This table collects calculated density of states near the Fermi level, band gap and volume per atom for 17 crystals of space group R-3m that contain oxygen. The calculations were carried out in GPAW 26.7.0 with PBEsol.

```
crystal	DOS within 0.2 eV of the Fermi level (states/eV per atom)	band gap (eV)	volume per atom (Å³)
VSiO2	0.641	0.00	9.627
ZnCoO2	0.625	0.00	9.402
MgPdO2	1.301	0.00	10.403
V2O3	0.424	0.00	18.215
MgFeO2	0.406	0.00	9.464
NaTiO2	0.486	0.00	10.397
AlRuBi2O6	0.321	0.00	11.841
InCu3O2	0.089	0.00	15.359
MgCoO2	0.662	0.00	9.208
PdRuO2	0.733	0.00	11.175
VSnO2	0.970	0.00	13.367
CoPtO2	0.172	0.00	10.144
Ni3O2	0.868	0.00	10.779
NaMoO2	0.265	0.00	10.216
Hf2CO	0.265	0.00	12.008
FeRuBi2O6	0.336	0.00	12.635
Hf2NO	0.386	0.00	11.515
```

For these crystals, the volume per atom and the density of states near the Fermi level seem to vary independently of each other. The band gaps here come from PBEsol, which usually underestimates them compared with measurement.